Calculated maximum zone-centre phonon frequency without LO shift and volume per atom of crystals of space group Cmc2_1

Here we collect the maximum zone-centre phonon frequency without LO shift and volume per atom of 16 crystals of space group Cmc2_1. The values come from calculations with SevenNet-0, run in SevenNet. Unlike the other columns, the mean atomic mass is not computed. It is fixed by the formula.

```
crystal   max. phonon at Γ, no LO shift (cm⁻¹)  mean atomic mass (u)  volume per atom (Å³)
Mg3Hf2O7                                   718                 45.16                 11.54
Co3Ru                                      250                 69.47                 11.57
Mg3Zr2O7                                   704                 30.61                 11.74
Zn2GaNO2                                   655                 41.08                 12.24
TiTaO4                                     840                 48.80                 12.95
ScTaO4                                     925                 48.32                 13.05
LaSbO4                                     732                 54.11                 14.06
NbBiO4                                     823                 60.98                 14.55
NiPt3Si4                                   354                 94.53                 14.66
BaCaSnO4                                   673                 51.44                 15.69
Ti2N2O                                     726                 27.95                 16.49
BaSnPbO4                                   674                 75.32                 16.81
Si2P2S                                     428                 30.04                 20.14
TiSiO4                                    1120                 23.32                 20.90
SrMgCl4                                    293                 42.29                 25.94
Sr2MgSb2                                   216                 88.61                 34.66
```

The maximum zone-centre phonon frequency without LO shift and the volume per atom appear unrelated in this table. The volume per atom ranges from 11.54 Å³ for Mg3Hf2O7 to 34.66 Å³ for Sr2MgSb2. Crystals that contain oxygen number 11. On average their volume per atom is 14.55 Å³, against 21.39 Å³ for the others.